We calculated the maximum atomic spin moments of 17 crystals of three elements with SCAN in VASP, and the table collects the results. All structures were taken after a relaxation with PBE. Unlike the other columns, the mean atomic mass comes directly from the formula, not from the calculations.

| crystal | mean atomic mass (u) | max. spin moment of an atom (μB) |
|---|---|---|
| Ti3VO8 (C2/m) | 27 | 0.962 |
| TiVO4 (Imm2) | 27 | 1.030 |
| TiVO4 (Pmn2_1) | 27 | 1.100 |
| NaCoO2 (Pmmn) | 28 | 1.842 |
| FeCoB2 (I-4m2) | 34 | 2.007 |
| HfV3O8 (C2/m) | 38 | 1.120 |
| KCoS2 (C2/c) | 41 | 1.916 |
| Co2NCl (P3m1) | 42 | 2.072 |
| GdScO3 (Pnma) | 50 | 6.837 |
| MnFeNi (Cm) | 56 | 2.824 |
| HfVS4 (Pc) | 60 | 1.395 |
| CrPtO2 (C2/m) | 70 | 2.788 |
| MnNi6Pt (P4/mmm) | 75 | 3.739 |
| MnCdSe2 (R3m) | 81 | 4.460 |
| LaFeSe3 (cubic perovskite) | 86 | 3.107 |
| Mn2ZnTe4 (spinel) | 98 | 4.108 |
| FeWSn2 (P2_1) | 119 | 2.586 |

The maximum atomic spin moment and the mean atomic mass tend to rise together: a larger maximum atomic spin moment usually means a higher mean atomic mass. The tendency does not hold for GdScO3 and FeWSn2. Although GdScO3 has the larger maximum atomic spin moment, 6.837 μB compared with 2.586 μB, its mean atomic mass of 50 u is lower than the 119 u of FeWSn2. Of the crystals listed, 5 contain vanadium. Their mean maximum atomic spin moment is 1.121 μB, compared with 3.191 μB for the others.